Calculated surface energy and minimum direct gap of films that contain oxygen

The following table reports calculated surface energy and minimum direct gap for 14 films that contain oxygen, obtained with PBE in Quantum ESPRESSO.

| crystal | crystal structure | film | surface energy (J/m²) | minimum direct gap (eV) |
|---|---|---|---|---|
| MgSiO3(100) | C2/m | 12.6 Å | 0.1 | 4.7 |
| HfTiO4(100) | Pmn2_1 | 3.9 Å | 0.4 | 4.3 |
| TiO2(010) | Pbca | 4.6 Å | 0.6 | 3.4 |
| TiZnO3(0001) | R-3 | 14.1 Å | 0.5 | 3.2 |
| ScAl3O6(10-10) | P-3m1 | 8.2 Å | 1.1 | 3.1 |
| Mg2SO(110) | P4/mmm | 4.9 Å | 0.1 | 3.1 |
| MgV2O6(010) | C2/m | 6.9 Å | 0.4 | 2.9 |
| La4S5O(010) | Cm | 8.6 Å | 0.6 | 2.4 |
| SrO(001) | rock salt | 7.8 Å | 0.5 | 2.3 |
| Ti2N2O(010) | Cmc2_1 | 6.1 Å | 1.3 | 2.1 |
| Y2SeO2(11-20) | P-3m1 | 5.8 Å | 1.0 | 1.8 |
| ScInO3(10-10) | P6_3/mmc | 12.0 Å | 1.1 | 1.7 |
| TiSiO4(010) | Cmmm | 6.4 Å | 0.7 | 1.5 |
| MgZnO2(010) | C2/m | 7.6 Å | 1.7 | 0.9 |

A higher surface energy is, for most of the crystals, accompanied by a smaller minimum direct gap. This trend is not without exceptions. TiO2(010) has a higher surface energy than MgV2O6(010) (0.6 J/m² against 0.4 J/m²), yet its minimum direct gap is larger (3.4 eV against 2.9 eV). ScAl3O6(10-10) and SrO(001) provide another counterexample, since ScAl3O6(10-10) combines the higher surface energy of the two (1.1 J/m² vs. 0.5 J/m²) with a minimum direct gap that is larger than that of SrO(001) (3.1 eV vs. 2.3 eV).